Set out below are the volume per atom, elastic constant C44 and maximum zone-centre phonon frequency without LO shift of 8 crystals of three elements. Every value was calculated with MACE, using MACE-MPA-0.

```
crystal   structure  volume per atom (Å³)  C44 (GPa)  max. phonon at Γ, no LO shift (cm⁻¹)
LiSbS2         P3m1                26.597       11.5                                   326
Sc2TeO2      I4/mmm                16.325       15.7                                   529
Ge3Te2S      I4/mmm                24.809       16.3                                   159
SrSnPb     P6_3/mmc                34.572       19.8                                   124
MgGaCu2       I-4m2                14.416       38.2                                   279
TiAlAg2      P4/mmm                16.756       71.8                                   233
Cu9Pt2Rh     P4/mmm                12.888       90.3                                   220
AlCoCu2        P4mm                11.930      105.5                                   290
```

At 105.5 GPa, the elastic constant C44 of AlCoCu2 is the highest in the table, whereas that of LiSbS2, at 11.5 GPa, is the lowest. On the whole, crystals with a larger volume per atom have a lower elastic constant C44, though the tendency is not without exceptions. The tendency does not hold for SrSnPb and Sc2TeO2. Although the volume per atom of SrSnPb is larger (34.572 Å³ as against 16.325 Å³), its elastic constant C44 of 19.8 GPa is higher than the 15.7 GPa of Sc2TeO2. A mean elastic constant C44 of 78.0 GPa is found for the 3 crystals that contain copper, and one of 27.0 GPa for the remaining crystals.